## Sheets that contain oxygen: mean nearest-neighbour distance and band gap

For 8 sheets that contain oxygen we calculated mean nearest-neighbour distance and band gap with PBE+D3(BJ), using VASP 6.6.1, and collected the results in the table.

| crystal | form | mean nearest-neighbour distance (Å) | band gap (eV) |
|---|---|---|---|
| CrCo3O8 | single layer | 1.8780 | 0.00 |
| CoO2 | turned 180°, O over Co | 1.8712 | 0.00 |
| NbO2 | 2 layers | 2.0764 | 0.00 |
| FeCoO4 | 2 layers | 1.8757 | 0.00 |
| SnPbO2 | 5 layers | 2.2786 | 0.71 |
| Si3GeC2O4 | single layer | 1.7307 | 2.25 |
| TaNbMo2O11 | 2 layers | 1.8126 | 2.35 |
| ZnSn7O8 | single layer | 2.1517 | 2.67 |

A mean band gap of 0.00 eV holds for the 3 crystals that contain cobalt, compared with 1.60 eV for the others. Sorting the crystals by mean nearest-neighbour distance leaves the band gaps without a clear trend.